The table below lists the distance to the site's neighbours, change in volume per atom and density of states near the Fermi level of 9 point defects in crystals that contain platinum, all calculated with PBEsol in Quantum ESPRESSO.

| crystal | crystal structure | defect | mean distance to neighbours (Å) | change in volume (%) | DOS within 0.4 eV of the Fermi level (states/eV per atom) |
|---|---|---|---|---|---|
| PtIr | Pmmn | Au-doped, cell of 32 atoms | 2.77 | 0.40 | 1.16 |
| AlPtMo6 | Pm-3 | Ge-doped, cell of 32 atoms | 2.75 | -0.08 | 0.63 |
| AlPt | P2_13 | Pb-doped, cell of 32 atoms | 2.75 | 2.47 | 0.13 |
| LiPt7 | Fm-3m | Cu-doped, cell of 32 atoms | 2.71 | -0.59 | 0.94 |
| PtRu3 | Pmm2 | 25% Zn | 2.68 | -0.65 | 0.99 |
| HgPtSn | half-Heusler | Ni-doped, cell of 24 atoms | 2.66 | -1.69 | 0.43 |
| Ni4Pt3SiGe3 | P3m1 | 11.1% Sb | 2.63 | 1.86 | 0.38 |
| PdPt3Si4 | Pm | 16.7% Ni, +1% biaxial strain in the (010) plane | 2.60 | -1.84 | 0.27 |
| Pt2B | P6_3/mmc | 25% Ir | 2.16 | -1.99 | 0.48 |

Pb-doped AlPt gave the largest change in volume per atom of all the crystals listed (2.47 %), and Pt2B with 25% Ir gave the smallest change in volume per atom (-1.99 %). Crystals with a larger distance to the site's neighbours mostly had a larger change in volume per atom as well. Cu-doped LiPt7 did not follow this tendency. Its distance to the site's neighbours was larger than that of Ni4Pt3SiGe3 with 11.1% Sb (2.71 Å against 2.63 Å), yet its change in volume per atom was smaller, at -0.59 % against 1.86 %. A nearly equal distance to the site's neighbours did not mean a similar change in volume per atom: Au-doped PtIr (2.77 Å) and Pb-doped AlPt (2.75 Å) gave a change in volume per atom of 0.40 % and 2.47 %, respectively.